# Maximum shift of a host atom and maximum atomic spin moment for a set of zinc vacancies

For this part of the work we calculated the maximum shift of a host atom and maximum atomic spin moment of 14 zinc vacancies, using r2SCAN as implemented in VASP, and the results are collected in the table below.

```
crystal     crystal structure                                      defect  max. shift of a host atom (Å)  max. spin moment of an atom (μB)
ZnN2O6                   Pa-3                Zn vacancy, cell of 35 atoms                           0.12                              0.11
ZnCO3                    R-3c                Zn vacancy, cell of 39 atoms                           0.17                              0.12
Zn4GeSnO8               F-43m                Zn vacancy, cell of 27 atoms                           0.19                              0.19
Mg3ZnO4                  Cmmm                Zn vacancy, cell of 31 atoms                           0.11                              0.20
Mg4ZnO5                  R-3m                Zn vacancy, cell of 39 atoms                           0.10                              0.22
ZnSiO3                    R32                Zn vacancy, cell of 39 atoms                           0.37                              0.23
ZnSnO3                    R32                Zn vacancy, cell of 39 atoms                           0.23                              0.24
Mg2Zn3O5                   Cm  Zn vacancy (site 2 of 3), cell of 29 atoms                           0.22                              0.30
MgZnSe2                  P3m1  Zn vacancy (site 3 of 3), cell of 35 atoms                           0.23                              0.32
MgZn2O3                    R3  Zn vacancy (site 2 of 2), cell of 23 atoms                           0.26                              0.34
ZnGa2O4                spinel                Zn vacancy, cell of 27 atoms                           0.12                              0.42
Zn2Ni3O8               P6_3mc  Zn vacancy (6-fold site), cell of 25 atoms                           0.08                              0.42
Zn2Sn3O8               P6_3mc  Zn vacancy (4-fold site), cell of 25 atoms                           0.17                              0.47
Zn2AlGa3O8               R-3m                Zn vacancy, cell of 27 atoms                           0.12                              0.52
```

Of all the entries, the Zn vacancy in ZnSiO3 shows the largest maximum shift of a host atom, namely 0.37 Å, and the Zn vacancy in Zn2Ni3O8 the smallest, namely 0.08 Å. Knowing the maximum shift of a host atom of a crystal in this table tells us little about its maximum atomic spin moment.